We use GPAW with PBEsol to calculate the maximum gap near the Fermi level and substitution energy of 12 tellurium-doped crystals. The table shows the results.

```
crystal	crystal structure	defect	max. gap near the Fermi level (eV)	substitution energy (eV)
KCl	rock salt	Te-doped, cell of 32 atoms	3.5	4.051
Cs3RbI2Br2	R-3m	Te-doped, cell of 32 atoms	2.9	2.894
B6As	R-3m	Te-doped, cell of 28 atoms	2.1	2.828
MgZnSeS	P3m1	Te-doped, cell of 36 atoms	1.8	0.704
Sr4As2O	I4/mmm	Te-doped, cell of 35 atoms	1.2	-0.043
AlAs	zinc blende	Te-doped, cell of 32 atoms	1.1	1.119
AlIn4P5	I-4	Te-doped, cell of 30 atoms	0.9	1.046
Al6Sb5As	Pm	Te-doped, cell of 24 atoms	0.7	0.354
BaMg2Bi2	P-3m1	Te-doped, cell of 30 atoms	0.6	-0.472
RbKSe3	P1	Te-doped, cell of 30 atoms	0.6	0.387
Al2Ga2SbAs3	Pmm2	Te-doped, cell of 32 atoms	0.5	0.279
Cd6Se5S	P3m1	Te-doped, cell of 36 atoms	0.5	0.489
```

The highest substitution energy we find is that of Te-doped KCl, 4.051 eV, and the lowest substitution energy is that of Te-doped BaMg2Bi2, -0.472 eV. Most crystals follow one pattern here: the larger the maximum gap near the Fermi level, the higher the substitution energy. Compared with Te-doped Cd6Se5S, Te-doped Sr4As2O goes against the trend. It has a larger maximum gap near the Fermi level, 1.2 eV instead of 0.5 eV, and still its substitution energy of -0.043 eV is lower than the 0.489 eV of Te-doped Cd6Se5S. All defects here are neutral. Their energies refer to atoms exchanged with the pure elements.